# Density of states near the Fermi level, surface energy and band gap of films with (110) faces from calculation

Here you find 7 films with (110) faces with their density of states near the Fermi level, surface energy and band gap, each calculated with r2SCAN in GPAW.

| crystal | crystal structure | film | DOS within 0.2 eV of the Fermi level (states/eV per atom) | surface energy (J/m²) | band gap (eV) |
|---|---|---|---|---|---|
| NbRh(110) | P4/mmm | 4.0 Å | 1.145 | 2.504 | 0.0 |
| TiAu4(110) | I4/m | 4.6 Å | 0.773 | 1.147 | 0.0 |
| Ag5Au4(110) | I4/mmm | 18.3 Å | 0.245 | 0.943 | 0.0 |
| TiRu(110) | CsCl type | 17.2 Å | 0.452 | 2.772 | 0.0 |
| LiHg(110) | CsCl type | 4.6 Å | 0.559 | 0.556 | 0.0 |
| SrCd(110) | CsCl type | 16.9 Å | 0.827 | 0.575 | 0.0 |
| NbAlNi2(110) | Heusler | 4.2 Å | 0.598 | 2.041 | 0.0 |

The surface energy and the density of states near the Fermi level show no clear relation in this table. The surface energy is highest for TiRu(110), at 2.772 J/m², and lowest for LiHg(110), at 0.556 J/m².